Listed below are the density and mean nearest-neighbour distance of 18 crystals that contain antimony, as calculated using PBE and the SIESTA code.

| crystal | density (g/cm³) | mean nearest-neighbour distance (Å) |
|---|---|---|
| PbSb (I-4m2) | 8.5 | 3.24 |
| Y4Bi3Sb (Pm-3m) | 7.4 | 3.14 |
| LaInSb (I4_1md) | 6.5 | 3.08 |
| LaCrSb3 (Pbcm) | 7.0 | 2.96 |
| La2ZnNiSb4 (P-4m2) | 7.3 | 2.95 |
| Sb2TeS2 (I4/mmm) | 5.5 | 2.89 |
| SbAs3Te5Se (Cm) | 6.0 | 2.86 |
| Hf6FeSb2 (P-62m) | 12.1 | 2.81 |
| Ge3Sb5 (P4mm) | 6.1 | 2.80 |
| In2SbAs (P-4m2) | 5.3 | 2.76 |
| Al2GaBiSb4 (P-4m2) | 5.0 | 2.76 |
| Al3In2Sb5 (R3m) | 4.6 | 2.74 |
| GaIn4Sb2As3 (R3m) | 5.3 | 2.68 |
| V6BiSb (P-6m2) | 8.1 | 2.58 |
| TaSbSe5 (I4mm) | 3.5 | 2.53 |
| AlGa4Sb3P2 (R3m) | 4.5 | 2.52 |
| Al2SbP (Pmm2) | 3.4 | 2.49 |
| Ga3SbP2 (P3m1) | 4.5 | 2.44 |

- Of all entries, Hf6FeSb2 shows the highest density, 12.1 g/cm³, and Al2SbP the lowest, 3.4 g/cm³.
- For most of the crystals, a larger mean nearest-neighbour distance goes together with a higher density.
- Not all crystals follow this pattern. The mean nearest-neighbour distance is larger for Sb2TeS2 (2.89 Å) than for V6BiSb (2.58 Å), whereas the density of Sb2TeS2 (5.5 g/cm³) is lower than that of V6BiSb (8.1 g/cm³).
- The mean density is 4.1 g/cm³ for the 3 crystals that contain phosphorus and 6.5 g/cm³ for the rest of the set.
- A similar mean nearest-neighbour distance does not imply a similar density, as Hf6FeSb2 (2.81 Å, 12.1 g/cm³) and Ge3Sb5 (2.80 Å, 6.1 g/cm³) show.